We ran SevenNet-0+D3(BJ) calculations in SevenNet on 10 crystals that contain antimony and collected their elastic constant C33, mean nearest-neighbour distance and Young's modulus in the table below.

```
crystal	structure	C33 (GPa)	mean nearest-neighbour distance (Å)	Young's modulus (GPa)
AlGa2InSbAs3	R3m	98.93	2.513	49.61
In6BSb7	R3	60.96	2.617	27.86
AlGaIn2Sb4	R3m	66.59	2.721	34.33
InSbTeSe2	R3m	52.16	2.821	16.17
In4BiSb3	P-4m2	52.42	2.847	30.19
In2BiSb	P-4m2	50.86	2.864	28.75
Sc2Sb2Te5Se	R3m	65.08	2.896	36.28
Bi5SbSe6	P3m1	47.89	2.915	34.25
KNa4AgSb2	R-3m	27.60	3.001	14.60
KNa4LiSb2	R-3m	28.22	3.028	22.58
```

- The largest mean nearest-neighbour distance belongs to KNa4LiSb2, with 3.028 Å, and the smallest mean nearest-neighbour distance to AlGa2InSbAs3, with 2.513 Å.
- There is a rough trend in the table: a larger mean nearest-neighbour distance mostly comes with a lower elastic constant C33.
- Take Sc2Sb2Te5Se (mean nearest-neighbour distance 2.896 Å, elastic constant C33 65.08 GPa) and InSbTeSe2 (mean nearest-neighbour distance 2.821 Å, elastic constant C33 52.16 GPa). The first has the larger mean nearest-neighbour distance, but its elastic constant C33 is higher, which goes against the trend.